Calculated elastic constant C11 and elastic constant C44 for crystals that contain chromium

I ran PBEsol calculations in Quantum ESPRESSO on 8 crystals that contain chromium, and the table below collects their elastic constant C11 and elastic constant C44.

\begin{tabular}{lrrr}
\hline
crystal & structure & C11 (GPa) & C44 (GPa) \\
\hline
CaCrS4 & I4\_1/amd & 64 & 10 \\
Cr3AlN & Pm-3m & 499 & 90 \\
Cr3InN & Pm-3m & 455 & 108 \\
VCr & CsCl type & 407 & 33 \\
Cr3Si & Pm-3n & 521 & 155 \\
CaCrO4 & I4\_1/amd & 143 & 33 \\
CrSi2 & P6\_222 & 435 & 160 \\
Cr3GaO & Pm-3m & 513 & 88 \\
\hline
\end{tabular}

Where the elastic constant C44 is higher, the elastic constant C11 is usually higher too. I note an exception in CrSi2 and Cr3GaO. The elastic constant C44 is 160 GPa for CrSi2 and 88 GPa for Cr3GaO, and the elastic constant C11 is 435 GPa and 513 GPa, so the elastic constant C11 of CrSi2 is lower. I find the highest elastic constant C11 for Cr3Si (521 GPa) and the lowest for CaCrS4 (64 GPa).